## Calculated density, basal-plane Drude plasma energy and formation energy of crystals that contain niobium

Below are PBE values of density, basal-plane Drude plasma energy and formation energy for 12 crystals that contain niobium, all calculated with VASP.

```
crystal    structure  density (g/cm³)  basal-plane Drude plasma energy (eV)  formation energy (eV/atom)
NbCu       NiAs type              7.8                                   2.9                      0.5801
Nb2PC           P3m1              5.6                                   3.0                     −0.1260
NbCrCN          P3m1              7.3                                   3.9                     −0.3685
NbNi3         I4/mmm              9.0                                   4.4                     −0.3090
ZrNbSi          P3m1              6.0                                   4.7                     −0.1935
TaNbSi          P3m1              9.4                                   5.0                     −0.0413
NbAlCo2       P4/mmm              7.7                                   5.2                     −0.3640
NbCr2MoN2       P4mm              8.1                                   5.5                     −0.5254
TiNbC2          R-3m              6.4                                   5.6                     −0.7872
TiNbB2        P4/mmm              5.6                                   6.0                     −0.5019
TiNb2CN2        I4mm              7.1                                   8.3                     −1.1064
Hf2NbN3        P-3m1             12.0                                   8.4                     −1.5179
```

The basal-plane Drude plasma energy is usually lower where the formation energy is higher. The trend does not hold for TaNbSi and NbCrCN, among others: TaNbSi has the higher formation energy of the two (−0.0413 eV/atom against −0.3685 eV/atom) but a higher basal-plane Drude plasma energy (5.0 eV against 3.9 eV).

For the 4 crystals that contain nitrogen, the mean basal-plane Drude plasma energy comes to 6.5 eV. The other crystals average 4.6 eV. NbCu sits at the bottom of the basal-plane Drude plasma energy range with 2.9 eV, and Hf2NbN3 at the top with 8.4 eV.